# Change in volume per atom, maximum gap near the Fermi level and distance to the site's neighbours for a set of point defects in crystals that contain silicon

Listed are 11 point defects in crystals that contain silicon and their change in volume per atom, maximum gap near the Fermi level and distance to the site's neighbours. The calculations used r2SCAN and were carried out in VASP.

```
crystal   crystal structure                      defect  change in volume (%)  max. gap near the Fermi level (eV)  mean distance to neighbours (Å)
Al2SiO5                Pnnm  Ga-doped, cell of 32 atoms                   1.2                               5.400                           1.9971
CdSiP2                I-42d                      10% Ga                  -0.9                               1.503                           2.4406
SiGe2                 I-4m2                       5% Sb                   1.8                               0.727                           2.5942
HfSiC2                 P3m1   P-doped, cell of 32 atoms                   3.3                               0.503                           2.1563
Si5Ge6Sn                 Pm  Al-doped, cell of 24 atoms                   0.8                               0.482                           2.4510
SiSn6O8               F-43m  Pb-doped, cell of 30 atoms                   0.6                               1.596                           2.2309
Si3Sn                   R3m                    14.3% As                  -2.2                               0.460                           2.4264
SiGe                  P-6m2                     6.25% P                  -0.7                               0.472                           2.3677
SiC                wurtzite                     5.56% N                  -0.4                               2.782                           1.9085
ZrSiC2               P6_3mc                     6.25% N                  -0.5                               1.127                           2.0182
Si5SnN8                  Pm                     4.17% O                   1.1                               1.753                           1.6842
```

Ga-doped Al2SiO5 has the largest maximum gap near the Fermi level in the table, 5.400 eV. The smallest maximum gap near the Fermi level belongs to Si3Sn with 14.3% As, at 0.460 eV. There is a broad trend in the table. A larger distance to the site's neighbours tends to go with a smaller maximum gap near the Fermi level, though not in every case. CdSiP2 with 10% Ga and P-doped HfSiC2 go against this. Although CdSiP2 with 10% Ga has the larger distance to the site's neighbours of the two (2.4406 Å and 2.1563 Å), its maximum gap near the Fermi level of 1.503 eV is larger than the 0.503 eV of P-doped HfSiC2. The distance to the site's neighbours of Ga-doped Al2SiO5 is 1.9971 Å, close to the 2.0182 Å of ZrSiC2 with 6.25% N. The maximum gap near the Fermi level, however, is 5.400 eV for Ga-doped Al2SiO5 and 1.127 eV for ZrSiC2 with 6.25% N.